## Crystals of space group P-6 that contain nitrogen: formation energy and mean nearest-neighbour distance

All 11 crystals of space group P-6 that contain nitrogen in the table were run through VASP 6.6.1 with r2SCAN to obtain their formation energy and mean nearest-neighbour distance. Not all of these crystals are known to be makeable, and calculations like these cannot tell. Some are paper crystals only.

| crystal | formation energy (eV/atom) | mean nearest-neighbour distance (Å) |
|---|---|---|
| Ta2Nb2RuMoN6 | -0.741 | 2.0590 |
| TaNb4VN6 | -1.327 | 2.0723 |
| TiWN2 | -1.155 | 2.0218 |
| Ta2NbN3 | -1.379 | 2.0815 |
| Ta5VN6 | -1.327 | 2.0698 |
| TaVCN | -0.699 | 2.0244 |
| TaNbN2 | -1.381 | 2.0803 |
| HfMoN2 | -1.243 | 2.0872 |
| TaVN2 | -1.231 | 2.0380 |
| Zr2NbN3 | -1.553 | 2.1892 |
| TiMoN2 | -1.110 | 2.0073 |

Zr2NbN3 has the largest mean nearest-neighbour distance of the set, 2.1892 Å, while the smallest mean nearest-neighbour distance is that of TiMoN2, 2.0073 Å. As a rule, though with exceptions, the mean nearest-neighbour distance is smaller in crystals whose formation energy is higher. Compared with TiWN2, Ta2Nb2RuMoN6 has a higher formation energy, -0.741 eV/atom against -1.155 eV/atom, and nevertheless a larger mean nearest-neighbour distance, 2.0590 Å against 2.0218 Å.